# Table: distance to the site's neighbours and maximum gap near the Fermi level of iodine-doped crystals

For 8 iodine-doped crystals, the distance to the site's neighbours and maximum gap near the Fermi level were calculated with rev-vdW-DF2 using Quantum ESPRESSO. The results are tabulated below.

```
crystal      crystal structure                     defect  mean distance to neighbours (Å)  max. gap near the Fermi level (eV)
WMo3S8                    Pmm2  I-doped, cell of 24 atoms                             2.81                                0.48
W4TeSe7                   P3m1  I-doped, cell of 36 atoms                             2.81                                0.56
ZrHfS4                   P-3m1  I-doped, cell of 24 atoms                             2.96                                0.83
Sn2SeS3                   P3m1  I-doped, cell of 24 atoms                             3.04                                0.49
GeSb2Te3Se                  Pm  I-doped, cell of 28 atoms                             3.05                                0.34
GeSb2Te3S                  R3m  I-doped, cell of 28 atoms                             3.16                                0.31
GeBi2Sb2Te7               P3m1  I-doped, cell of 36 atoms                             3.29                                0.20
GeBi4Te7                 P-3m1  I-doped, cell of 36 atoms                             3.40                                0.27
```

- In most cases, a crystal with a larger distance to the site's neighbours showed a smaller maximum gap near the Fermi level.
- One case ran the other way: I-doped ZrHfS4, with the larger distance to the site's neighbours (2.96 Å against 2.81 Å for I-doped WMo3S8), had a maximum gap near the Fermi level of 0.83 eV, larger than the 0.48 eV of I-doped WMo3S8.
- Mean maximum gap near the Fermi level: 0.28 eV for the 4 crystals that contain germanium, 0.59 eV for the others.